This table summarises the effective hole mass, effective electron mass and band gap of 9 crystals of two elements. The values are not measured but were calculated with GLLB-SC in GPAW 26.7.0. Relaxation of the crystal structures was carried out in advance with PBEsol. Unlike the other quantities, the mean atomic mass is not calculated but derived from the chemical formula.

```
crystal          mean atomic mass (u)  hole mass (mₑ)  electron mass (mₑ)  band gap (eV)
Li3Bi (Fm-3m)                      57             0.3                 0.3          1.150
BeTe (wurtzite)                    68             0.4                 0.4          3.346
HfO2 (Pca2_1)                      70             1.6                 2.3          7.511
SbO2 (C2/c)                        51             1.7                 0.8          3.583
SiGe (I-4m2)                       50             0.2                 0.3          0.824
CaF2 (fluorite)                    26             2.5                 0.6         13.046
SnO2 (I4_1/amd)                    50             4.2                 0.3          3.861
ZnSe (wurtzite)                    72             0.3                 0.1          2.413
HfO2 (I4_1/amd)                    70             1.1                 0.7          7.603
```

In general, the effective hole mass increases with the band gap, although the correspondence is not strict. HfO2 (I4_1/amd) departs from this trend. Its band gap is larger than that of SbO2 (7.603 eV against 3.583 eV), yet its effective hole mass is smaller (1.1 mₑ against 1.7 mₑ). CaF2 stands at the upper end of the range, with a band gap of 13.046 eV, and SiGe at the lower end, with 0.824 eV.